### Minimum direct gaps of crystals that contain sulfur

For 11 crystals that contain sulfur, the minimum direct gaps were calculated with PBE using CP2K, and the results are collected in the table below. Note on method: the structures were relaxed with PBEsol ahead of, and independently of, the calculations reported here. Unlike the other columns, the mean atomic mass is taken from the formula rather than from the calculations.

```
crystal   structure  mean atomic mass (u)  minimum direct gap (eV)
Cd2PbS3        Imm2                  88.0                      1.9
SrHfS3         P4mm                  72.5                      1.3
CuAgS          Pnma                  67.8                      0.5
ZrHfS4        P-4m2                  66.3                      0.9
SrSnS3          R3m                  60.5                      0.7
ZnS             R3m                  48.7                      2.2
LaYAl2S6        R32                  47.4                      1.4
BaCSNCl      P2_1/m                  46.2                      4.1
Mg8SeS7        P3m1                  31.1                      2.6
Al2CS          P3m1                  24.5                      2.3
Mg2CrSO8       Amm2                  21.7                      2.6
```

In terms of minimum direct gap, BaCSNCl (4.1 eV) and CuAgS (0.5 eV) mark the two ends of the range. There is a general tendency for the mean atomic mass to be lower where the minimum direct gap is larger, although the pattern is not strict. Cd2PbS3 and SrSnS3 illustrate an exception: the minimum direct gap of Cd2PbS3 (1.9 eV) is larger than that of SrSnS3 (0.7 eV), but the mean atomic mass of Cd2PbS3 (88.0 u) is higher than that of SrSnS3 (60.5 u). Another exception is found in BaCSNCl and Al2CS. Although BaCSNCl has the larger minimum direct gap, at 4.1 eV compared with 2.3 eV, its mean atomic mass is higher, being 46.2 u against 24.5 u for Al2CS. It should be borne in mind that some of these crystals exist only on paper, as calculations such as these cannot establish whether each can be made.